### Results for crystals of space group P-6: densities of states near the Fermi level

The table below lists the densities of states near the Fermi level of 9 crystals of space group P-6, calculated with PBE in CP2K 2026.2. Note the two steps: the structures were relaxed with PBEsol, and the properties were calculated afterwards with a different method. Keep in mind that the mean atomic mass is given by the formula. It is not an output of the calculations.

```
crystal,mean atomic mass (u),DOS within 0.2 eV of the Fermi level (states/eV per atom)
Pt6SiGe2,149.3,0.2
Hf3Ru3As2P,113.3,0.6
Ti3Ir3Si2Ge,94.3,0.7
Pd6SiGe2,90.2,0.2
Cd3Ag3AsP2,88.6,0.3
TaWMoN3,83.8,0.6
Ta2NbN3,82.8,0.1
TaCrWN3,76.5,0.4
Zn3Ag3AsP2,73.0,0.3
```

Of all crystals in the table, Ti3Ir3Si2Ge has the highest density of states near the Fermi level (0.7 states/eV per atom), and Ta2NbN3 has the lowest density of states near the Fermi level (0.1 states/eV per atom). If you sort the crystals by mean atomic mass, the density of states near the Fermi level column shows no clear pattern.